For 15 crystals that contain tungsten, the elastic constant C11 and maximum zone-centre phonon frequency without LO shift were calculated with PET-MAD-S 1.6 using UPET, and the results are gathered in the following table.

| crystal | C11 (GPa) | max. phonon at Γ, no LO shift (cm⁻¹) |
|---|---|---|
| AgIr2W (P4/mmm) | 313.0 | 191 |
| WSe3 (ReO3 type) | 176.4 | 233 |
| Li2HfWSe6 (R3) | 65.7 | 310 |
| TiNbAl5W (P4/mmm) | 152.6 | 335 |
| Al5AgWMo (P4/mmm) | 229.6 | 362 |
| TiW2Si5Ge (I4mm) | 294.0 | 423 |
| Ba2ZnWS6 (Fm-3m) | 107.6 | 460 |
| WSiAs (P4/nmm) | 220.9 | 480 |
| TaW2N3 (R32) | 509.5 | 514 |
| W2Mo3N5 (P-6m2) | 468.7 | 516 |
| HfW2N3 (P-3m1) | 317.3 | 550 |
| HfW2MoN4 (P-3m1) | 484.8 | 575 |
| WMo3N4 (P-6m2) | 458.8 | 610 |
| NbWO4 (I-4m2) | 624.0 | 612 |
| TaWO4 (I-4m2) | 627.1 | 630 |

There is a general tendency for the maximum zone-centre phonon frequency without LO shift to increase along with the elastic constant C11: a higher elastic constant C11 usually goes together with a higher maximum zone-centre phonon frequency without LO shift. AgIr2W runs against this tendency: its elastic constant C11 of 313.0 GPa is higher than that of Ba2ZnWS6 (107.6 GPa), yet its maximum zone-centre phonon frequency without LO shift, 191 cm⁻¹, is lower than the 460 cm⁻¹ found for Ba2ZnWS6. Of all the crystals listed, TaWO4 shows the highest elastic constant C11 (627.1 GPa), while the lowest elastic constant C11 belongs to Li2HfWSe6 (65.7 GPa). A close match in elastic constant C11 does not guarantee a similar maximum zone-centre phonon frequency without LO shift: AgIr2W and HfW2N3, with 313.0 GPa and 317.3 GPa, have a maximum zone-centre phonon frequency without LO shift of 191 cm⁻¹ and 550 cm⁻¹ respectively.